**Minimum direct gaps of crystals that contain yttrium**

Calculations with HSE06@PBE in GPAW 26.7.0 give the minimum direct gaps of the 19 crystals that contain yttrium listed here. All structures used here had previously been relaxed with r2SCAN. The mean atomic mass follows from the formula alone and does not come from the calculations.

| crystal | mean atomic mass (u) | minimum direct gap (eV) |
|---|---|---|
| YN (rock salt) | 51 | 1.70 |
| YTlTe2 (I4/mcm) | 137 | 1.77 |
| YTlSe2 (I4/mcm) | 113 | 1.89 |
| CsYHgSe3 (Cmcm) | 110 | 2.30 |
| Y3Al3Ga2N8 (Pm) | 37 | 3.08 |
| Y2Al3BN6 (Cm) | 29 | 3.51 |
| Na3YBr6 (Fm-3m) | 64 | 4.15 |
| YSbO4 (I4_1/amd) | 46 | 4.34 |
| YTaO4 (P2_1) | 56 | 5.24 |
| YAlO3 (cubic perovskite) | 33 | 5.38 |
| LaYO3 (Cm) | 55 | 5.50 |
| YGaO3 (Pnma) | 41 | 5.61 |
| LuYAl2O6 (I-42m) | 41 | 5.65 |
| KYBr2Cl2 (R3m) | 60 | 5.66 |
| LaYO3 (C2/m) | 55 | 6.02 |
| LaYO3 (P3m1) | 55 | 6.35 |
| LuYTa2O8 (P2) | 63 | 6.40 |
| LaYO3 (Pnma) | 55 | 7.11 |
| Cs2NaYF6 (Fm-3m) | 49 | 9.38 |

Knowing the minimum direct gap of a crystal in this table says little about its mean atomic mass. A mean minimum direct gap of 2.76 eV is found for the 3 crystals that contain nitrogen, against 5.17 eV for all other entries.